Using r2SCAN+D4 as implemented in VASP, we computed the minimum direct gap and ionisation energy of 7 sheets that contain oxygen. The table below summarizes these values. The crystal structures used here had been relaxed beforehand with a different method, PBE+D3(BJ).

```
crystal             form  minimum direct gap (eV)  ionisation energy (eV)
AlOF            3 layers                     6.44                   8.392
MgH2O2          2 layers                     4.13                   4.757
BiClO           2 layers                     3.63                   7.805
CaCdH4O4        3 layers                     3.38                   4.849
Bi4BrCl3O4  single layer                     3.11                   7.689
LiIO4           2 layers                     2.55                   8.813
SI2O6           2 layers                     2.44                   7.619
```

The values of the ionisation energy span from 4.757 eV, found for MgH2O2, to 8.813 eV, found for LiIO4. Sorting the crystals by minimum direct gap brings no visible order to their ionisation energy.